### Calculated elastic constant C12 and volume per atom of crystals that contain tellurium

We consider 17 crystals that contain tellurium. Their elastic constant C12 and volume per atom, given in the table, are results of Stillinger-Weber calculations carried out in LAMMPS 22 Jul 2025.

| crystal | C12 (GPa) | volume per atom (Å³) |
|---|---|---|
| Cd4HgTe5 (P3m1) | 30.98 | 33.93 |
| Cd3HgTe4 (P-43m) | 33.03 | 33.91 |
| CdHg2Te3 (P3m1) | 31.72 | 33.79 |
| ZnCd2HgTe4 (P3m1) | 34.79 | 32.36 |
| Hg4Te3Se (I-42m) | 36.79 | 32.23 |
| Hg2TeSe (R3m) | 35.92 | 30.84 |
| Cd2TeSe (P-4m2) | 25.83 | 30.73 |
| Hg4Te2SeS (R3m) | 37.92 | 29.92 |
| Cd6TeSe3S2 (P3m1) | 33.31 | 27.64 |
| Zn2Cd3Te3S2 (R3m) | 40.58 | 27.54 |
| Hg4TeS3 (P3m1) | 47.63 | 26.93 |
| Zn3Cd2Te2Se3 (R3m) | 44.06 | 26.80 |
| Zn3CdTe2Se2 (P3m1) | 50.27 | 26.67 |
| Zn2Hg2TeSe2S (R3m) | 51.61 | 25.79 |
| Zn3Cd2TeS4 (R3m) | 71.87 | 23.33 |
| Zn8TeSe3S4 (P3m1) | 74.11 | 22.21 |
| Zn6TeS5 (P31m) | 58.87 | 21.35 |

In most cases, the crystals whose volume per atom is larger are those whose elastic constant C12 is lower. Consider, as a counterexample, Cd3HgTe4 and Cd2TeSe. The volume per atom is 33.91 Å³ for Cd3HgTe4 and 30.73 Å³ for Cd2TeSe, whereas the elastic constant C12 is 33.03 GPa and 25.83 GPa, so the elastic constant C12 of Cd3HgTe4 is higher despite its larger volume per atom.

It should be borne in mind that calculations of this kind do not show whether all of these crystals can be made. Some of them exist only on paper.